## Overview of band gap, effective hole mass and Poisson's ratio in crystals that contain zinc

The values below are band gap, effective hole mass and Poisson's ratio of 18 crystals that contain zinc, computed with LDA as implemented in VASP.

```
crystal             band gap (eV)  hole mass (mₑ)  Poisson's ratio
Ca2ZnO3 (P-3m1)             3.350           0.845           0.3296
ZnSiN2 (R3m)                0.894           0.647           0.2874
ZnIn2Se2S2 (Cmm2)           0.948           0.289           0.2852
ZnTe (zinc blende)          1.294           0.181           0.2961
Zn5TeSe4 (R3m)              0.425           0.237           0.3096
CdZnS2 (P-4m2)              1.361           0.302           0.3494
MgZn2CdO4 (P3m1)            0.568           0.641           0.3906
Zn4TeSe2S (Amm2)            0.562           0.208           0.3085
Zn3CdSe3S (R3m)             1.103           0.240           0.3330
Zn3Te2Se (I-4m2)            1.046           0.182           0.3050
Zn2TeSe (P3m1)              0.448           0.204           0.3079
MgZnGe2As4 (I-4)            0.338           0.074           0.2923
ZnGeN2 (R-3m)               0.775           0.618           0.2930
ZnGa2Se2S2 (Cmm2)           1.313           0.539           0.2614
Zn4Te3Se (P-43m)            1.040           0.180           0.3018
Zn2HgSeS2 (Cm)              0.696           0.192           0.3375
Sc2ZnSe2S2 (Cmm2)           1.643           1.138           0.3822
Mg4ZnO5 (Immm)              3.486           2.093           0.2257
```

The data give no sign of a clear connection between Poisson's ratio and band gap. Ca2ZnO3 and Zn3CdSe3S have nearly the same Poisson's ratio, 0.3296 and 0.3330, but clearly different band gap: 3.350 eV against 1.103 eV. The 3 crystals that contain cadmium have a mean Poisson's ratio of 0.3577, the others a mean of 0.3015. The Poisson's ratio ranges from 0.2257 for Mg4ZnO5 to 0.3906 for MgZn2CdO4.